This table gives 14 crystals that contain phosphorus and their longitudinal speed of sound, Poisson's ratio and volume per atom. All values come from SevenNet-l3i5 calculations run in SevenNet 0.13.0.

| crystal | structure | longitudinal speed of sound (km/s) | Poisson's ratio | volume per atom (Å³) |
|---|---|---|---|---|
| Al3Ga3PN5 | P1 | 7.447 | 0.29 | 12.362 |
| AlGa5PN5 | Cm | 6.614 | 0.29 | 12.720 |
| NbReP | Pnma | 5.508 | 0.42 | 14.886 |
| GaBP2 | P-4m2 | 7.348 | 0.32 | 15.053 |
| MgZnSiGeP4 | I-4 | 5.918 | 0.32 | 20.984 |
| Al4AsP3 | P-4m2 | 7.103 | 0.30 | 21.396 |
| AlGa4SbP4 | Cm | 5.316 | 0.27 | 22.401 |
| Al4As3P | Cm | 5.894 | 0.30 | 22.730 |
| CaCdGeP2 | P6_3mc | 3.847 | 0.35 | 23.859 |
| Ga4In2As3P3 | Cm | 4.687 | 0.26 | 24.021 |
| Al2In4As3P3 | P3m1 | 4.739 | 0.28 | 26.042 |
| InTlP2 | R3m | 3.777 | 0.23 | 27.163 |
| In4BiAsP2 | R3m | 3.540 | 0.30 | 30.445 |
| In8Sb6AsP | Imm2 | 3.388 | 0.34 | 34.405 |

- The smallest volume per atom is found for Al3Ga3PN5, with 12.362 Å³. The largest is found for In8Sb6AsP, with 34.405 Å³.
- Crystals with a larger volume per atom mostly have a lower longitudinal speed of sound.
- Compare Al4AsP3 and NbReP. The volume per atom is 21.396 Å³ for Al4AsP3 and 14.886 Å³ for NbReP. The longitudinal speed of sound is 7.103 km/s for Al4AsP3 and 5.508 km/s for NbReP. So Al4AsP3 has the larger volume per atom but the higher longitudinal speed of sound.
- The volume per atom of GaBP2, 15.053 Å³, is larger than the 12.720 Å³ of AlGa5PN5. Even so, the longitudinal speed of sound of GaBP2 is higher, at 7.348 km/s compared with 6.614 km/s for AlGa5PN5. This is also an exception.
- With a volume per atom of 14.886 Å³, NbReP is close to GaBP2 at 15.053 Å³. Yet the longitudinal speed of sound of NbReP is 5.508 km/s, against 7.348 km/s for GaBP2.